### Elastic constant C11, Young's modulus, elastic constant C33 and c-axis Drude plasma energy of crystals of three elements

The table lists 14 crystals of three elements with their elastic constant C11, Young's modulus, elastic constant C33 and c-axis Drude plasma energy. All values were calculated with PBE in VASP.

| crystal | structure | C11 (GPa) | Young's modulus (GPa) | C33 (GPa) | c-axis Drude plasma energy (eV) |
|---|---|---|---|---|---|
| LaAl2Pb2 | P-3m1 | 76 | 60.3 | 64 | 2.82 |
| ZrMoSi2 | R-3m | 206 | 117.4 | 163 | 2.43 |
| LaAl3Ni | I4mm | 151 | 119.0 | 132 | 4.08 |
| Al2AsP | R-3m | 154 | 122.4 | 147 | 5.15 |
| Al3Ni2Rh | P-3m1 | 285 | 137.2 | 320 | 6.32 |
| TaAlCo2 | P4/mmm | 304 | 235.3 | 299 | 5.42 |
| Al2RhRu | P4/mmm | 333 | 280.8 | 345 | 5.59 |
| ZrWN | P3m1 | 398 | 299.7 | 414 | 5.22 |
| NbAlC2 | R-3m | 496 | 326.6 | 432 | 4.51 |
| Zr2CN | P4/mmm | 464 | 420.6 | 498 | 6.25 |
| Hf3CN2 | P-3m1 | 481 | 426.8 | 455 | 7.35 |
| Hf2TaC3 | I4/mmm | 532 | 491.7 | 591 | 5.72 |
| TiNbC2 | P4/mmm | 543 | 499.7 | 627 | 5.98 |
| HfTa2C3 | P-3m1 | 567 | 515.0 | 538 | 5.85 |

The c-axis Drude plasma energy ranges from 2.43 eV for ZrMoSi2 to 7.35 eV for Hf3CN2. Compare the Young's modulus with the c-axis Drude plasma energy. In most cases the crystal whose Young's modulus is higher also has the higher c-axis Drude plasma energy. NbAlC2 and Al3Ni2Rh break the pattern. With 326.6 GPa against 137.2 GPa, NbAlC2 has the higher Young's modulus. Its c-axis Drude plasma energy of 4.51 eV is lower than the 6.32 eV of Al3Ni2Rh. 3 crystals in the table contain hafnium. Their mean c-axis Drude plasma energy is 6.31 eV. The rest average 4.89 eV.